Maximum zone-centre phonon frequency without LO shift, lattice parameter a, shear modulus and bulk modulus of crystals with the zinc-blende structure

For 11 crystals with the zinc-blende structure we calculated the maximum zone-centre phonon frequency without LO shift, lattice parameter a, shear modulus and bulk modulus with PET-OMat-S, using UPET. The results are collected in the table below.

| crystal | max. phonon at Γ, no LO shift (cm⁻¹) | a (Å) | shear modulus (GPa) | bulk modulus (GPa) |
|---|---|---|---|---|
| SiC | 777.2 | 4.38 | 185 | 210.8 |
| BP | 798.0 | 4.55 | 149 | 151.1 |
| SnC | 543.5 | 5.08 | 88 | 118.8 |
| InN | 433.8 | 5.05 | 55 | 119.9 |
| HfC | 543.9 | 5.04 | 48 | 153.6 |
| AlP | 427.3 | 5.51 | 48 | 82.0 |
| CoN | 575.4 | 4.25 | 33 | 240.5 |
| InP | 283.8 | 5.96 | 31 | 58.1 |
| AlSb | 304.5 | 6.23 | 28 | 49.3 |
| HgTe | 101.5 | 6.67 | 18 | 35.8 |
| CuI | 123.3 | 6.06 | 12 | 40.6 |

In most rows, a larger lattice parameter a is paired with a lower bulk modulus. Treat this as a tendency, not a rule. A counterexample: HfC (lattice parameter a 5.04 Å, bulk modulus 153.6 GPa) and BP (lattice parameter a 4.55 Å, bulk modulus 151.1 GPa). The lattice parameter a of HfC is larger, yet its bulk modulus is higher. The bulk modulus spans a range from 35.8 GPa for HgTe up to 240.5 GPa for CoN. The 3 crystals that contain carbon have a mean bulk modulus of 161.1 GPa. The others average 97.2 GPa.